**Computed values for films that contain tellurium: work function and surface energy**

This table covers 10 films that contain tellurium. For each, the work function and surface energy were computed with PBE. Quantum ESPRESSO was used.

```
crystal         crystal structure    film  work function (eV)  surface energy (J/m²)
ZrTe(100)                    Pnma   7.4 Å               4.462                    1.0
Nb2TeC(100)                  Imm2   8.0 Å               4.366                    0.9
RuTeSe(100)                Pmn2_1   3.9 Å               4.771                    0.8
MnFeTe2(10-10)              P-3m1  10.8 Å               4.611                    0.5
MgTe2(111)                   Pa-3   8.2 Å               4.774                    0.5
PdTeSe(001)                  C2/m   5.8 Å               4.649                    0.3
Bi4Te3(11-20)                R-3m   4.4 Å               4.004                    0.3
ZrMoTe8(100)                 P422   6.6 Å               4.484                    0.2
ZrWTe8(100)                  P422   6.6 Å               4.528                    0.1
TaNbTe8(100)                 P422  13.3 Å               4.670                    0.1
```

For these crystals, the surface energy cannot be told from the work function. No clear relation is found. The work function ranges from 4.004 eV for Bi4Te3(11-20) to 4.774 eV for MgTe2(111). Nearly equal work function does not mean equal surface energy here. ZrTe(100) has 4.462 eV and 1.0 J/m². ZrMoTe8(100) has 4.484 eV and 0.2 J/m².